Crystals of space group P2/m that contain tin: density and lattice parameter c

This table covers 12 crystals of space group P2/m that contain tin. For each, it gives the density and lattice parameter c, calculated with PBE in SIESTA.

| crystal | density (g/cm³) | c (Å) |
|---|---|---|
| Ba4SnPbO8 | 6.6 | 10.630 |
| Ca4SnPbO8 | 5.2 | 9.838 |
| Cd4SiSnO8 | 7.0 | 9.780 |
| Cu4SiSnO8 | 5.9 | 9.772 |
| Zn4SiSnO8 | 6.0 | 9.689 |
| Sr4ZrHf2SnO12 | 6.5 | 8.219 |
| AgAu3Sn4 | 10.1 | 7.733 |
| CuAu3Sn4 | 10.2 | 7.609 |
| Au3PdSn4 | 10.4 | 7.507 |
| NiAu3Sn4 | 10.5 | 7.503 |
| Cu3AuSn4 | 8.7 | 7.437 |
| CoNi3Sn4 | 8.3 | 6.937 |

Ba4SnPbO8 has the largest lattice parameter c, 10.630 Å. CoNi3Sn4 has the smallest lattice parameter c, 6.937 Å. The lattice parameter c largely runs against the density. Crystals with a higher density mostly show a smaller lattice parameter c. Compare Ba4SnPbO8 with Cu4SiSnO8. The density of Ba4SnPbO8 is higher, at 6.6 g/cm³ against 5.9 g/cm³. But its lattice parameter c is larger, at 10.630 Å against 9.772 Å. The density of Ba4SnPbO8 (6.6 g/cm³) is close to that of Sr4ZrHf2SnO12 (6.5 g/cm³). The lattice parameter c, however, is 10.630 Å for Ba4SnPbO8 and 8.219 Å for Sr4ZrHf2SnO12. On average, the lattice parameter c is 9.655 Å for the 6 crystals that contain oxygen. For the rest, it is 7.454 Å.